# Calculated band gaps of crystals of three elements

The band gaps given below for 16 crystals of three elements were obtained from LDA calculations performed with the unnamed code. The mean atomic mass listed in the table is not a calculated quantity but follows directly from the chemical formula. Calculations at the LDA level generally underestimate band gaps relative to experiment.

```
crystal                     mean atomic mass (u)  band gap (eV)
B2SbN (P-6m2)                              39.35            0.0
La2InNi2 (P4/mbm)                         102.01            0.0
YNi4Si (Cmmm)                              58.63            0.0
SrCu2Sb2 (P4/nmm)                          91.65            0.0
RbAuBr3 (cubic perovskite)                104.43            0.0
YIr2Si2 (I4/mmm)                          105.90            0.0
CsGeBr3 (cubic perovskite)                 89.05            1.0
MgIn2O4 (Imma)                             45.42            1.5
BaTiO3 (C222_1)                            46.64            1.9
CaTiO3 (Imma)                              27.19            2.3
LiAlH4 (I4_1/a)                             6.33            3.4
SrHfO3 (I4/mcm)                            62.82            4.1
SrWO4 (I4_1/a)                             55.91            4.4
MgAl2O4 (spinel)                           20.32            5.5
AlOCl (Pmmn)                               26.14            5.8
AlOOH (Pmn2_1)                             15.00            6.4
```

There is a general tendency for the band gap to decrease as the mean atomic mass increases. The trend does not hold for SrHfO3 and B2SbN. The mean atomic mass is higher for SrHfO3 (62.82 u) than for B2SbN (39.35 u), but the band gap of SrHfO3, 4.1 eV, is larger than the 0.0 eV of B2SbN. The same departure from the trend is seen for SrWO4 and CaTiO3: the mean atomic mass is higher for SrWO4 (55.91 u) than for CaTiO3 (27.19 u), but the band gap of SrWO4 (4.4 eV) is larger than that of CaTiO3 (2.3 eV). A mean band gap of 5.3 eV is found for the 4 crystals that contain aluminium, and a mean of 1.3 eV for all others.